For 8 films with (11-20) faces, the minimum direct gap, ionisation energy and electron affinity were calculated with SCAN in VASP and are given in the table. Structures had been relaxed with PBE before these calculations.

```
crystal,crystal structure,film,minimum direct gap (eV),ionisation energy (eV),electron affinity (eV)
AlN(11-20),wurtzite,7.8 Å,3.17,5.90,2.7
Al2SbAs(11-20),R3m,4.2 Å,2.10,5.60,3.7
LaLu2AlO6(11-20),–,"8 Å, Al at the surface",4.18,7.05,2.9
GaInAsP(11-20),R3m,10.3 Å,1.16,5.23,4.1
BN(11-20),wurtzite,7.7 Å,4.78,6.91,2.4
MgZnSeS(11-20),P3m1,10.1 Å,2.92,6.28,3.4
Mg2PBr(11-20),R3m,16.9 Å,1.23,5.27,4.0
Ge(11-20),P6_3/mmc,"16.2 Å, H-capped",0.69,4.39,3.7
```

Minimum direct gap ranges from 0.69 eV for Ge(11-20) to 4.78 eV for BN(11-20). Where the ionisation energy is higher, the minimum direct gap is mostly larger too. The tendency fails for LaLu2AlO6(11-20) and BN(11-20). Although LaLu2AlO6(11-20) has the higher ionisation energy (7.05 eV against 6.91 eV), its minimum direct gap is smaller (4.18 eV against 4.78 eV).